The table covers 9 films that contain silicon. For each one it lists the minimum direct gap, surface energy and ionisation energy, as calculated in the unnamed code with PBE.

| crystal | crystal structure | film | minimum direct gap (eV) | surface energy (J/m²) | ionisation energy (eV) |
|---|---|---|---|---|---|
| Si2N2O(010) | Cmc2_1 | 5.5 Å | 2.8 | 1.99 | 6.356 |
| SiO2(010) | Pna2_1 | 7.1 Å | 3.6 | 1.87 | 8.036 |
| MgSiO3(001) | C2/m | 22.2 Å | 2.7 | 1.44 | 6.018 |
| LiSiNO(100) | Pca2_1 | 5.2 Å | 3.4 | 1.30 | 5.832 |
| Si2GeC(100) | Pmn2_1 | 12.4 Å | 0.4 | 1.24 | 4.980 |
| Y2Si2O7(110) | C2/m | 10.8 Å | 4.2 | 0.91 | 6.300 |
| SiGeO4(110) | C222_1 | 15.2 Å | 4.1 | 0.89 | 8.225 |
| TiSiO4(100) | Cmmm | 6.3 Å | 3.4 | 0.34 | 7.755 |
| ZnSiSb2(11-20) | R3m | 4.3 Å | 0.7 | 0.33 | 5.025 |

If we sort the table by minimum direct gap, Y2Si2O7(110) comes out on top with 4.2 eV and Si2GeC(100) at the bottom with 0.4 eV. A higher ionisation energy usually goes with a larger minimum direct gap in this table. This is a tendency, and it has exceptions. The tendency does not hold everywhere. Take SiO2(010) and Y2Si2O7(110): SiO2(010) has the higher ionisation energy, 8.036 eV against 6.300 eV, but its minimum direct gap of 3.6 eV is smaller than the 4.2 eV of Y2Si2O7(110).